Point defects in crystals that contain iridium: change in volume per atom, density of states near the Fermi level and distance to the site's neighbours

Calculated here with r2SCAN in the unnamed code: change in volume per atom, density of states near the Fermi level and distance to the site's neighbours of 7 point defects in crystals that contain iridium, one row per crystal.

| crystal | crystal structure | defect | change in volume (%) | DOS within 0.4 eV of the Fermi level (states/eV per atom) | mean distance to neighbours (Å) |
|---|---|---|---|---|---|
| NbIr3 | Cu3Au type | 8.33% Co | -1.459 | 0.40 | 2.715 |
| IrO2 | P4_2/mnm | Sr-doped, cell of 24 atoms | 5.689 | 0.55 | 2.275 |
| AlInIr6 | P4/mmm | Au-doped, cell of 32 atoms | 0.646 | 0.91 | 2.829 |
| Ir3Si | I4/mcm | 12.5% Ge | 0.521 | 0.54 | 2.557 |
| Cr3Ir | Pm-3n | 25% Co | -2.405 | 1.25 | 2.480 |
| IrRu | Cm | Au-doped, cell of 30 atoms | 0.919 | 0.94 | 2.756 |
| Ir | fcc | 1.85% Ag | 0.285 | 0.89 | 2.760 |

Across these crystals, distance to the site's neighbours and density of states near the Fermi level do not follow each other in any evident way. The highest density of states near the Fermi level in the table belongs to Cr3Ir with 25% Co (1.25 states/eV per atom), the lowest density of states near the Fermi level to NbIr3 with 8.33% Co (0.40 states/eV per atom).